Below are 10 crystals of the WC type with their Young's modulus and lattice parameter c. All values are calculated: SevenNet-l3i5, run in SevenNet.

```
crystal  Young's modulus (GPa)   c (Å)
CoAg                    119.82  4.5818
CoRh                    195.56  4.1277
LiPd                     71.51  4.1776
AuPt                    122.65  4.8212
CuRh                    165.94  4.2494
NbP                     307.06  3.3778
CoCu                    181.96  4.2148
TiN                     384.72  2.7430
MoN                     288.01  2.8545
ZrHf                     64.88  5.1173
```

Of all entries, TiN has the highest Young's modulus (384.72 GPa) and ZrHf the lowest (64.88 GPa). The lattice parameter c and the Young's modulus tend to move in opposite directions here. One exception: AuPt has a larger lattice parameter c than LiPd, 4.8212 Å against 4.1776 Å, but its Young's modulus is higher, 122.65 GPa against 71.51 GPa.